### Point defects in crystals that contain lithium compared by maximum shift of a host atom, maximum atomic spin moment and maximum gap near the Fermi level

The maximum shift of a host atom, maximum atomic spin moment and maximum gap near the Fermi level of 7 point defects in crystals that contain lithium were calculated with GPAW 26.7.0 at the PBE level and are collected in the table.

\begin{tabular}{lrrrrr}
\hline
crystal & crystal structure & defect & max. shift of a host atom (Å) & max. spin moment of an atom (μB) & max. gap near the Fermi level (eV) \\
\hline
LiMgH3 & R3c & Mg vacancy, cell of 69 atoms & 0.398 & 0.08 & 3.7 \\
Li2BrCl & P4/mmm & H interstitial, cell of 33 atoms & 0.396 & 0.22 & 2.1 \\
NaLiC2 & C2 & H interstitial, cell of 25 atoms & 0.386 & 0.22 & 1.4 \\
LiCrAsBr & P3m1 & Cr vacancy, cell of 35 atoms & 0.156 & 2.90 & 0.2 \\
Li4BrCl3 & Cmmm & Br vacancy, cell of 31 atoms & 0.142 & 0.01 & 3.3 \\
LiI & wurtzite & Li vacancy, −1.2\% biaxial strain in the (0001) plane, cell of 35 atoms & 0.054 & 0.10 & 4.3 \\
LiBr & rock salt & Br vacancy, cell of 53 atoms & 0.044 & 0.01 & 3.3 \\
\hline
\end{tabular}

The largest maximum gap near the Fermi level belongs to the Li vacancy in LiI (4.3 eV), the smallest maximum gap near the Fermi level to the Cr vacancy in LiCrAsBr (0.2 eV). On the whole, the maximum atomic spin moment is smaller where the maximum gap near the Fermi level is larger. Not every pair fits. The Li vacancy in LiI has a maximum gap near the Fermi level of 4.3 eV and the Br vacancy in Li4BrCl3 one of 3.3 eV, yet the maximum atomic spin moment of the Li vacancy in LiI (0.10 μB) is larger than that of the Br vacancy in Li4BrCl3 (0.01 μB).